For 12 crystals that contain bromine, I calculated the minimum direct gaps with LDA in GPAW 26.7.0, and the results are in the table below. Relaxation of the structures was done earlier, with PBE+D3(BJ). Unlike the other columns, the mean atomic mass is simply worked out from the formula.

```
crystal             minimum direct gap (eV)  mean atomic mass (u)
SbSBr (Pnma)                          1.671                  77.9
YBr3 (C2/m)                           3.369                  82.2
InCuBr4 (C2/m)                        0.322                  83.0
ScNbP2Br2 (Pm)                        0.820                  59.9
K2CaH2Br2 (P4/mmm)                    3.202                  40.0
ScVAs2Br2 (Pm)                        0.599                  67.6
In2BrClO2 (Pmm2)                      1.977                  62.8
CuSbBr2F2 (Pmn2_1)                    0.914                  63.9
BiBr3 (C2/m)                          2.512                 112.2
SeBr4 (P2_12_12_1)                    1.377                  79.7
HfBr2F2 (Cmmm)                        2.245                  75.3
NbSe2Br2 (C2/m)                       0.627                  82.1
```

As far as this table goes, knowing the minimum direct gap tells you little about the mean atomic mass. These results don't settle which of the crystals can be made. A few of them exist only on paper.